### Calculated work function, surface energy and density of states near the Fermi level for a set of films that contain nitrogen

Tabulated are calculated work function, surface energy and density of states near the Fermi level (PBEsol, SIESTA 5.4.2) for 10 films that contain nitrogen.

| crystal | crystal structure | film | work function (eV) | surface energy (J/m²) | DOS within 0.2 eV of the Fermi level (states/eV per atom) |
|---|---|---|---|---|---|
| HfMoN2(11-20) | P-6m2 | 6.0 Å | 3.63 | 2.012 | 0.89 |
| Nb2V2CN3(100) | Imm2 | 7.2 Å | 3.77 | 3.303 | 0.66 |
| TiVCN(110) | P4/mmm | 6.2 Å | 3.48 | 1.716 | 0.63 |
| WN(11-20) | WC type | 8.5 Å | 4.27 | 2.235 | 0.52 |
| TaN(11-20) | WC type | 8.8 Å | 4.10 | 3.671 | 0.51 |
| RuAsN(100) | Pmn2_1 | 8.5 Å | 4.40 | 1.721 | 0.49 |
| ZrCrN2(110) | P4/mmm | 4.4 Å | 2.48 | 1.453 | 0.45 |
| TiMoN2(10-10) | P-3m1 | 9.8 Å | 4.08 | 2.354 | 0.44 |
| ZrTi4N5(001) | I4/m | 6.5 Å | 2.72 | 1.534 | 0.43 |
| Ti3CN2(001) | I4/mmm | 19.1 Å | 2.91 | 1.467 | 0.34 |

A higher surface energy tends to go with a larger work function. One departure: Nb2V2CN3(100) exceeds RuAsN(100) in surface energy (3.303 J/m² against 1.721 J/m²), while its work function of 3.77 eV is smaller than the 4.40 eV of RuAsN(100). TiVCN(110) and RuAsN(100) match closely in surface energy, at 1.716 J/m² and 1.721 J/m², yet their work functions are 3.48 eV and 4.40 eV.